The table below lists the calculated electron mean free path at 300 K, phonon-limited resistivity at 300 K, lattice parameter a and electron–phonon coupling constant of 9 crystals of space group P-62m. All values were obtained with PBEsol in the unnamed code.

```
crystal   electron mean free path at 300 K (nm)  resistivity from phonons at 300 K (μΩ cm)  a (Å)  electron–phonon coupling λ
Mo2Si                                      2.68                                         79   6.88                         0.6
Zr2Si                                      5.06                                         49   7.32                         0.3
Pd6SiGe2                                  10.91                                         17   6.59                         0.3
InCu5                                     20.56                                          4   4.58                         0.2
Ni6SiGe2                                   9.89                                         17   6.40                         0.2
InAg5                                     24.97                                          5   5.02                         0.2
InPd5                                     14.67                                         10   4.81                         0.2
Ti2Si                                      8.38                                         28   6.83                         0.2
Ti6SiGe2                                   8.17                                         29   6.85                         0.2
```

The lattice parameter a ranges from 4.58 Å for InCu5 up to 7.32 Å for Zr2Si. As a rule, though not without exceptions, a higher phonon-limited resistivity at 300 K goes along with a larger lattice parameter a in this set. The trend does not hold for Mo2Si and Zr2Si. Although the phonon-limited resistivity at 300 K of Mo2Si, 79 μΩ cm, is higher than that of Zr2Si, 49 μΩ cm, its lattice parameter a is smaller, at 6.88 Å against 7.32 Å. For the 3 crystals that contain indium, the mean lattice parameter a comes to 4.80 Å, against 6.81 Å for all others.